### Computed values of maximum atomic spin moment and formation energy for crystals of four elements

The table below lists the maximum atomic spin moment and formation energy of 11 crystals of four elements, as calculated with PBE in VASP. Unlike the other columns, the mean atomic mass is determined by the formula alone and was not calculated. Whether each of these crystals can actually be made is not settled by such calculations, and some are known only on paper.

| crystal | structure | max. spin moment of an atom (μB) | formation energy (eV/atom) | mean atomic mass (u) |
|---|---|---|---|---|
| Sc3Co9Si2Sn3 | P-62m | 0.00 | -0.380 | 63.4 |
| Mg2NiIr5C2 | P4/mbm | 0.00 | 0.067 | 109.2 |
| La3Co8Si4B2 | Fmmm | 0.00 | -0.559 | 60.1 |
| Hf9Cr3WP | P6_3/mmc | 0.00 | -0.220 | 141.2 |
| LaCoSO2 | Pmm2 | 0.37 | -1.770 | 52.4 |
| Zr2Fe2NiSi4 | Cmce | 0.74 | -0.719 | 51.7 |
| Cs2LiVP2 | Ibam | 1.08 | -0.551 | 64.3 |
| ZrFe2WSi2 | Pm | 1.56 | -0.490 | 73.8 |
| Ba4Fe2CuBi8 | I-42m | 2.73 | -0.360 | 159.8 |
| SrMnCu9P4 | C2/m | 3.12 | -0.244 | 55.9 |
| MnRhBiAs | P3m1 | 3.69 | -0.088 | 110.4 |

A higher mean atomic mass is usually accompanied by a higher formation energy in this table. An exception is Cs2LiVP2 compared with SrMnCu9P4. Its mean atomic mass is higher: 64.3 u versus 55.9 u. Its formation energy is lower: -0.551 eV/atom versus -0.244 eV/atom. Ba4Fe2CuBi8 and Mg2NiIr5C2 also run against the tendency: the mean atomic mass is higher for Ba4Fe2CuBi8, at 159.8 u compared with 109.2 u, while the formation energy of Ba4Fe2CuBi8, -0.360 eV/atom, is lower than that of Mg2NiIr5C2, 0.067 eV/atom. A similar mean atomic mass does not imply a similar formation energy: LaCoSO2 and Zr2Fe2NiSi4 have mean atomic masses of 52.4 u and 51.7 u but formation energies of -1.770 eV/atom and -0.719 eV/atom.